The Debye temperature and volume per atom of the 11 crystals of space group P3m1 that contain oxygen in the following table are calculated values, obtained with SevenNet-0 as implemented in SevenNet 0.13.0.

| crystal | elastic Debye temperature (K) | volume per atom (Å³) |
|---|---|---|
| LiGa2AgO4 | 303 | 12.713 |
| MgBeO2 | 660 | 9.597 |
| AlCuO2 | 354 | 11.295 |
| MgZnCu2O4 | 327 | 11.965 |
| MgZnO2 | 474 | 12.310 |
| ZrHfVO6 | 507 | 10.491 |
| La2LuY3O9 | 276 | 14.575 |
| ZnCdO2 | 284 | 14.610 |
| GdLuO3 | 264 | 13.595 |
| CaCdH2Cl2O2 | 245 | 16.441 |
| Mg3CdO4 | 419 | 13.381 |

The Debye temperature is highest for MgBeO2, at 660 K, and lowest for CaCdH2Cl2O2, at 245 K. There is a general tendency for the volume per atom to be smaller in crystals whose Debye temperature is higher. MgZnO2 and AlCuO2 go against this: MgZnO2 has the higher Debye temperature of the two (474 K against 354 K), yet its volume per atom is larger (12.310 Å³ against 11.295 Å³). Among the 4 crystals that contain magnesium, the Debye temperature averages 470 K, whereas the others give a mean of 319 K.

Some of the crystals considered here exist only on paper, and calculations of this kind cannot tell whether all of them can be made.